Formation energy, mean nearest-neighbour distance and density for a set of crystals of four elements

For 10 crystals of four elements, the formation energy, mean nearest-neighbour distance and density were computed with SevenNet-0+D3(BJ), using SevenNet. The results are given in the table. No calculation was needed for the mean atomic mass, since it follows from the formula.

```
crystal,structure,mean atomic mass (u),formation energy (eV/atom),mean nearest-neighbour distance (Å),density (g/cm³)
Bi3SbTe4S2,Cm,132.32,-0.29,2.92,7.3
Cs2InAgI6,Fm-3m,124.99,-1.17,3.19,5.1
Sc2AlInN4,Pmma,35.97,-1.28,2.11,5.4
Li4SiGe3O10,P1,24.10,-2.13,1.75,3.2
Rb4Al3GaO8,P-4m2,38.78,-2.42,2.15,3.8
Na2TaNbO6,Pmm2,41.58,-2.58,2.06,5.5
Zr2HfGeO8,Pmm2,46.80,-2.91,2.03,7.0
MgZnAl4O8,F-43m,23.26,-2.91,1.93,4.0
ZrHfTi2O8,Cmm2,41.12,-3.28,1.98,5.9
Ba3SrZr4O12,Im-3m,52.82,-3.34,2.28,5.8
```

Bi3SbTe4S2 has the highest density in the table (7.3 g/cm³), and Li4SiGe3O10 the lowest (3.2 g/cm³). Crystals with a higher mean atomic mass mostly have a higher density as well, though this is a tendency and not a strict rule.

Compare Cs2InAgI6 with ZrHfTi2O8. Although Cs2InAgI6 has the higher mean atomic mass (124.99 u versus 41.12 u), its density of 5.1 g/cm³ is lower than the 5.9 g/cm³ of ZrHfTi2O8. Even though its atoms are heavier, Cs2InAgI6 ends up less dense than ZrHfTi2O8. The reason is that each atom in Cs2InAgI6 takes up more room, 41.060 Å³ compared with 11.656 Å³. The mean density is 6.2 g/cm³ for the 3 crystals that contain zirconium and 4.9 g/cm³ for all others. Calculations of this kind do not tell us whether all of these crystals can actually be made, and some of them exist only on paper.